**Calculated mean nearest-neighbour distance, formation energy and density for crystals of space group P4mm that contain platinum**

Here we list mean nearest-neighbour distance, formation energy and density for 9 crystals of space group P4mm that contain platinum. The calculations used PET-OMat-S and were run in UPET. Unlike the other values, the mean atomic mass does not come from the calculations. It is fixed by the formula.

| crystal | mean nearest-neighbour distance (Å) | formation energy (eV/atom) | mean atomic mass (u) | density (g/cm³) |
|---|---|---|---|---|
| Al3PtRhRu | 2.59 | -0.9493 | 80.00 | 9.59 |
| Al3CoCuPt | 2.55 | -0.5835 | 66.42 | 8.34 |
| NiPtRu3Si5 | 2.52 | -0.4461 | 69.74 | 9.05 |
| Co2Pd2PtSi5 | 2.52 | -0.2764 | 66.62 | 8.57 |
| Mn2Ni3Pt3 | 2.57 | -0.2470 | 108.90 | 13.64 |
| Al3CuAg3Pt | 2.68 | -0.1918 | 82.90 | 8.71 |
| MnFe3Pd2Pt2 | 2.69 | -0.1709 | 103.18 | 12.09 |
| CrFeNiPt | 2.55 | -0.0524 | 90.40 | 11.89 |
| CuPtMo2 | 2.65 | 0.0203 | 112.63 | 12.55 |

The highest formation energy belongs to CuPtMo2 (0.0203 eV/atom). The lowest formation energy belongs to Al3PtRhRu (-0.9493 eV/atom). Crystals with a higher mean atomic mass mostly have a higher formation energy as well. There are exceptions. The trend does not hold for Al3PtRhRu and Co2Pd2PtSi5. Mean atomic mass: 80.00 u for Al3PtRhRu, 66.62 u for Co2Pd2PtSi5. Formation energy: -0.9493 eV/atom for Al3PtRhRu, -0.2764 eV/atom for Co2Pd2PtSi5. So Al3PtRhRu has the higher mean atomic mass, but its formation energy is lower. 3 crystals in the table contain aluminium. Their mean formation energy is -0.5749 eV/atom, against -0.1954 eV/atom for the rest.